**Minimum direct gap, electron affinity and ionisation energy of single layers that contain hydrogen**

In this exercise we look at 6 single layers that contain hydrogen. For each one, the minimum direct gap, electron affinity and ionisation energy were calculated with PBEsol, using the unnamed plane-wave code.

```
crystal  minimum direct gap (eV)  electron affinity (eV)  ionisation energy (eV)
MgB2H8                     5.430                   3.127                     8.5
MgAl2H8                    4.606                   3.260                     7.7
CaHBr                      4.076                   2.692                     6.8
CaHI                       3.932                   2.711                     6.5
CaHCl                      3.757                   2.615                     6.4
Y2MgH8                     2.672                   4.043                     6.7
```

Of all the crystals listed, MgB2H8 has the largest minimum direct gap, 5.430 eV, while Y2MgH8 has the smallest, 2.672 eV. Now compare ionisation energy with minimum direct gap. On the whole, the crystals with a higher ionisation energy are also the ones whose minimum direct gap is larger. A departure from this is found for Y2MgH8 and CaHI. Although the ionisation energy of Y2MgH8 is higher (6.7 eV versus 6.5 eV), its minimum direct gap is smaller (2.672 eV versus 3.932 eV).